# Calculated effective hole mass and band gap for crystals of three elements

VASP was used to calculate the effective hole mass and band gap of 7 crystals of three elements with SOGGA11, and the results were entered in the table.

```
crystal,structure,hole mass (mₑ),band gap (eV)
Sr2TiO4,I4/mmm,1.8,2.0
Sr2AuP,Heusler,0.2,0.6
CaTiO3,I4/mcm,1.9,2.3
Hf3SnS8,P2,0.5,0.7
Ca2AuP,Heusler,0.1,0.4
Ba2AuP,Heusler,0.3,0.7
ScInN2,P4/nmm,0.5,0.7
```

No crystal in the table exceeded CaTiO3 in effective hole mass, which came to 1.9 mₑ, and none fell below Ca2AuP, at 0.1 mₑ. A larger effective hole mass mostly went together with a larger band gap. For the 3 crystals that contain phosphorus, the mean effective hole mass came to 0.2 mₑ. The remaining crystals averaged 1.2 mₑ.